### Calculated density of states near the Fermi level, defect formation energy and maximum shift of a host atom of point defects in crystals that contain nitrogen

We consider 6 point defects in crystals that contain nitrogen. Their density of states near the Fermi level, defect formation energy and maximum shift of a host atom were calculated at the r2SCAN level with the unnamed plane-wave code and are listed in the table.

```
crystal	crystal structure	defect	DOS within 0.4 eV of the Fermi level (states/eV per atom)	defect formation energy (eV)	max. shift of a host atom (Å)
NbMoN2	P-6m2	Nb vacancy, cell of 35 atoms	0.340	1.0	0.1
Hf3TiN4	C2/m	Hf vacancy (site 3 of 4), cell of 47 atoms	0.308	2.1	0.1
Ta2CN	Cmc2_1	C-on-N antisite, cell of 32 atoms	0.530	2.2	0.0
ZrHfN2	P-6m2	Hf vacancy, cell of 47 atoms	0.250	3.9	0.1
HfN	NiAs type	C interstitial, cell of 37 atoms	0.233	4.6	0.8
Hf2Ti2C3N	R-3m	Hf vacancy, cell of 31 atoms	0.241	8.5	0.1
```

The maximum shift of a host atom and the density of states near the Fermi level broadly move in opposite directions: a larger maximum shift of a host atom usually goes with a lower density of states near the Fermi level.

Each defect is neutral, and its energy is defined for atoms exchanged with the pure elements.